# Density of states near the Fermi level, maximum atomic spin moment and substitution energy of point defects in crystals that contain cobalt

The table lists the density of states near the Fermi level, maximum atomic spin moment and substitution energy of 11 point defects in crystals that contain cobalt, calculated with PBE in Quantum ESPRESSO.

```
crystal,crystal structure,defect,DOS within 0.4 eV of the Fermi level (states/eV per atom),max. spin moment of an atom (μB),substitution energy (eV)
Al3CoAg2,P3m1,"Cd-doped, cell of 24 atoms",0.47,0.74,1.11
TiNbCo4,F-43m,"W-doped, cell of 24 atoms",1.53,0.52,0.72
VFeCoGe,F-43m,"Cr-doped, cell of 32 atoms",0.72,1.99,0.67
Fe7Co,Im-3m,"Mn-doped, cell of 32 atoms",0.82,2.50,0.60
SrCo2As2,I4/mmm,"Cu-doped, cell of 25 atoms",0.76,0.64,0.51
Fe3Co2Ni,P-3m1,"Cu-doped, cell of 36 atoms",0.93,2.81,0.34
CoSi,CsCl type,"Ru-doped, cell of 32 atoms",0.65,0.75,-0.12
FeCo,R-3m,"Rh-doped, cell of 32 atoms",1.14,2.57,-0.12
TaCo2,cubic Laves,"Pt-doped, cell of 24 atoms",1.41,0.41,-0.24
NbCo2,cubic Laves,"Zr-doped, cell of 24 atoms",1.55,0.35,-0.43
InCoO3,P6_3/mmc,"Zn-doped, cell of 30 atoms",0.55,1.38,-0.82
```

The highest substitution energy in the table is found for Cd-doped Al3CoAg2 (1.11 eV), the lowest for Zn-doped InCoO3 (−0.82 eV). The density of states near the Fermi level and the substitution energy appear to be unrelated for the crystals listed here. The density of states near the Fermi level of W-doped TiNbCo4 is 1.53 states/eV per atom and that of Zr-doped NbCo2 is 1.55 states/eV per atom, so the two are close in this respect. Their substitution energy, however, is 0.72 eV and −0.43 eV respectively. The defect energies are calculated for neutral defects, with atoms exchanged with the pure elements.